The table below lists 9 point defects in crystals that contain nickel together with their change in volume per atom, distance to the site's neighbours and density of states near the Fermi level, all of which were calculated with r2SCAN in the unnamed code.

| crystal | crystal structure | defect | change in volume (%) | mean distance to neighbours (Å) | DOS within 0.4 eV of the Fermi level (states/eV per atom) |
|---|---|---|---|---|---|
| NiCu2Au | P2/m | 12.5% Li | -1.57 | 2.57 | 0.59 |
| HfNi2Si2 | I4/mmm | W-doped, cell of 45 atoms | -1.03 | 2.93 | 0.50 |
| Ni4W | I4/m | 16.7% Mo | -0.05 | 2.53 | 0.98 |
| NiPdSi | P-62m | 16.7% Pt | 0.18 | 2.65 | 0.23 |
| NiPd2PtGe4 | Pm | 12.5% As | 0.88 | 2.54 | 0.32 |
| Ni9Sn2Sb | P4/mmm | Pt-doped, cell of 48 atoms | 1.01 | 2.67 | 0.60 |
| AlNi | R-3m | Au-doped, +1.6% biaxial strain in the (0001) plane, cell of 32 atoms | 1.11 | 2.71 | 0.44 |
| CoNi3Si8 | Cmmm | 6.25% Ge | 1.11 | 2.55 | 0.18 |
| Al3NiCuPt | R3m | 14.3% Pb | 2.09 | 2.73 | 0.47 |

W-doped HfNi2Si2 stands out with a distance to the site's neighbours of 2.93 Å, the largest in the table, while the distance to the site's neighbours of Ni4W with 16.7% Mo, at 2.53 Å, is the smallest. No clear trend emerges when the distance to the site's neighbours is set against the change in volume per atom for the crystals listed here.